Computed heat capacity at 300 K and bulk modulus of crystals of three elements

Listed below are 10 crystals of three elements together with their heat capacity at 300 K and bulk modulus. The values come from PET-OMAD-S calculations performed in UPET. The mean atomic mass column follows from the formula of each crystal and is included for reference.

```
crystal,structure,isobaric heat capacity at 300 K (J/(K·mol of atoms)),mean atomic mass (u),bulk modulus (GPa)
GaAl3N4,I-42m,16.09,25.8,191.3
CdTiO3,R-3,19.99,41.7,162.7
Zn2SO,P-4m2,21.68,44.7,101.4
LuOs2Si2,I4/mmm,22.48,122.3,173.1
Zn4Te3O,P-43m,23.67,82.5,62.4
ScPdSb,half-Heusler,24.02,91.0,101.2
GaAgTe2,I-42d,24.33,108.2,46.0
Y4CuIr3,Im-3m,24.54,124.5,117.7
Sc4Ag3Rh,Im-3m,24.62,75.8,99.2
BaSrTe2,P4/mmm,25.03,120.0,31.5
```

Among the crystals listed, BaSrTe2 has the highest heat capacity at 300 K, at 25.03 J/(K·mol of atoms), while GaAl3N4 has the lowest, at 16.09 J/(K·mol of atoms). Taken as a whole, the entries with a higher heat capacity at 300 K show a lower bulk modulus in most cases.

One departure concerns Y4CuIr3 and Zn4Te3O. The heat capacity at 300 K is 24.54 J/(K·mol of atoms) for Y4CuIr3 and 23.67 J/(K·mol of atoms) for Zn4Te3O, while the bulk modulus is 117.7 GPa and 62.4 GPa respectively, so the bulk modulus of Y4CuIr3 is higher despite the higher heat capacity at 300 K. Another exception concerns Sc4Ag3Rh and GaAgTe2. Although the heat capacity at 300 K of Sc4Ag3Rh (24.62 J/(K·mol of atoms)) is higher than that of GaAgTe2 (24.33 J/(K·mol of atoms)), the bulk modulus of Sc4Ag3Rh (99.2 GPa) is higher than that of GaAgTe2 (46.0 GPa). GaAgTe2 and Y4CuIr3 have nearly the same heat capacity at 300 K (24.33 J/(K·mol of atoms) and 24.54 J/(K·mol of atoms)) but clearly different bulk moduli (46.0 GPa and 117.7 GPa). A mean heat capacity at 300 K of 24.34 J/(K·mol of atoms) is found for the 3 crystals that contain tellurium, against 21.92 J/(K·mol of atoms) for all other entries.